# Computed mean nearest-neighbour distance and surface energy of films that contain nitrogen

The following 8 films that contain nitrogen were calculated with PET-OMAD-S in UPET 0.3.1, and the table reports their mean nearest-neighbour distance and surface energy.

| crystal | crystal structure | film | mean nearest-neighbour distance (Å) | surface energy (J/m²) |
|---|---|---|---|---|
| Ti3CN2(001) | Immm | 18.0 Å | 2.075 | 2.82 |
| Y2ScAlN4(11-20) | R3m | 4.9 Å | 2.106 | 2.46 |
| HfNbN2(001) | Pmmn | 10.5 Å | 2.181 | 2.01 |
| ScAlGaN3(010) | C2/c | 9.3 Å | 2.023 | 1.85 |
| MgGeN2(010) | Pna2_1 | 6.6 Å | 1.860 | 1.75 |
| ScInN2(10-10) | R-3m | 3.7 Å | 2.128 | 1.72 |
| Sr2ZrHfN4(010) | C2/m | 6.7 Å | 2.167 | 1.43 |
| AlBN2(11-20) | R3m | 7.2 Å | 1.594 | 1.35 |

No clear relation between the surface energy and the mean nearest-neighbour distance is apparent in this table.